Table of formation energy and band gap across crystals that contain indium

The following table gives calculated formation energy and band gap for 7 crystals that contain indium. The calculations used r2SCAN and were carried out in GPAW. The mean atomic mass follows from the formula, so it does not depend on the method used.

```
crystal        structure  formation energy (eV/atom)  mean atomic mass (u)  band gap (eV)
In4Ni3Sn            P4mm                      -0.051                 94.26            0.0
Al2InBi2As            Cm                      -0.173                110.28            0.0
Al2In4Sb5As         P3m1                      -0.245                 99.75            0.0
Al8In2Sb4AsP5         Cm                      -0.443                 58.12            0.8
Al3In3As5P            Cm                      -0.503                 69.25            1.2
In2O3               Pbcn                      -1.807                 55.53            1.5
LuScAlInO6            R3                      -3.117                 45.77            4.2
```

The highest formation energy in the table belongs to In4Ni3Sn, and the lowest formation energy belongs to LuScAlInO6. Sorting by formation energy and by band gap gives broadly opposite orders, since crystals with a higher formation energy tend to have a smaller band gap. The mean formation energy is -0.341 eV/atom among the 4 crystals that contain arsenic and -1.658 eV/atom among those that do not.